### Calculated density of states near the Fermi level and work function for a set of films that contain silicon

For each of 9 films that contain silicon, we calculated the density of states near the Fermi level and work function with LDA, using SIESTA. Before these calculations, all structures were relaxed with a different method, r2SCAN.

```
crystal           crystal structure    film  DOS within 0.2 eV of the Fermi level (states/eV per atom)  work function (eV)
NiSi(010)                      Pmmn  16.4 Å                                                      0.305                4.87
ZrCuSiP(100)                 P4/nmm   3.6 Å                                                      0.426                4.83
Ni2Si(111)             antifluorite  12.1 Å                                                      0.479                4.58
TiNbSi4(001)                   C2/m  21.5 Å                                                      0.437                4.46
TiTa2Si3Ge3(001)                 C2   6.7 Å                                                      0.919                4.43
RuMoSi(110)            half-Heusler   6.1 Å                                                      0.955                4.38
NbIrSi(001)                    Pnma   3.6 Å                                                      0.926                4.34
CrMoSi2(001)                   P2_1  14.1 Å                                                      0.847                4.13
Hf2Si(100)                   I4/mcm  13.0 Å                                                      0.614                2.72
```

At the two ends of the density of states near the Fermi level range stand RuMoSi(110), at the top with 0.955 states/eV per atom, and NiSi(010), at the bottom with 0.305 states/eV per atom. In this set, a higher density of states near the Fermi level generally comes with a smaller work function, although the relation is not strict. The rule does not hold for every pair. Although RuMoSi(110) has the higher density of states near the Fermi level (0.955 states/eV per atom, compared with 0.614 states/eV per atom for Hf2Si(100)), its work function of 4.38 eV is larger than the 2.72 eV of Hf2Si(100).